Table 1 gives calculated values of volume per atom, shear modulus, heat capacity at 300 K and Grüneisen parameter for 11 crystals of space group R-3m. The calculations used PET-OMAD-S and were run in UPET 0.3.1.

| crystal | volume per atom (Å³) | shear modulus (GPa) | isobaric heat capacity at 300 K (J/(K·mol of atoms)) | Grüneisen parameter at 300 K |
|---|---|---|---|---|
| SnPbTe2 | 32.202 | 22 | 27 | 3.024 |
| RbScSe2 | 26.640 | 25 | 25 | 1.469 |
| LaOF | 16.337 | 81 | 22 | 1.842 |
| CaMgO2 | 11.395 | 84 | 21 | 1.572 |
| TiTaC2 | 10.419 | 163 | 18 | 2.002 |
| LiAlO2 | 8.039 | 97 | 18 | 1.400 |
| Zr2VB6 | 9.342 | 205 | 16 | 1.462 |
| TaV2B6 | 8.194 | 214 | 16 | 1.267 |
| HfV2B6 | 8.423 | 222 | 16 | 1.510 |
| Ti2AlB6 | 8.398 | 205 | 15 | 1.524 |
| TiV2B6 | 7.884 | 231 | 15 | 1.706 |

In most cases, a higher heat capacity at 300 K goes with a larger volume per atom. One exception concerns LiAlO2 and Zr2VB6. Of the two, LiAlO2 has the higher heat capacity at 300 K, at 18 J/(K·mol of atoms) compared with 16 J/(K·mol of atoms). Its volume per atom of 8.039 Å³ is nevertheless smaller than the 9.342 Å³ found for Zr2VB6.